## Computed lattice parameter a, minimum optical phonon frequency and shear modulus of crystals of space group P6_3/mmc that contain nitrogen

Each row holds one of 10 crystals of space group P6_3/mmc that contain nitrogen. The columns give lattice parameter a, minimum optical phonon frequency and shear modulus. The values come from calculations with PET-MAD-S 1.6 in UPET.

| crystal | a (Å) | min. optical phonon at Γ (cm⁻¹) | shear modulus (GPa) |
|---|---|---|---|
| CaCuN | 3.5563 | 120.0 | 50.91 |
| Zr4AlN3 | 3.2526 | 49.6 | 112.36 |
| Zr2RuN | 3.2331 | 53.4 | 85.62 |
| ZrHfN2 | 3.1956 | 85.9 | 158.25 |
| ZrMo2N3 | 2.9721 | 70.2 | 140.63 |
| AlWN2 | 2.8799 | 87.7 | 188.86 |
| MgReN2 | 2.8793 | 83.6 | 149.31 |
| NbMo2N3 | 2.8780 | 89.0 | 181.83 |
| TaMo2N3 | 2.8697 | 72.0 | 177.09 |
| AlW2N | 2.8186 | 52.0 | 148.77 |

Of the crystals in the table, AlWN2 has the highest shear modulus, at 188.86 GPa. The lowest shear modulus belongs to CaCuN, at 50.91 GPa. Where the shear modulus is higher, the lattice parameter a is usually smaller. One exception is AlWN2. Its shear modulus of 188.86 GPa exceeds the 148.77 GPa of AlW2N. Its lattice parameter a, 2.8799 Å, is nevertheless larger than the 2.8186 Å of AlW2N. In the table, 3 crystals contain molybdenum. Their mean shear modulus is 166.52 GPa, against 127.73 GPa for the rest.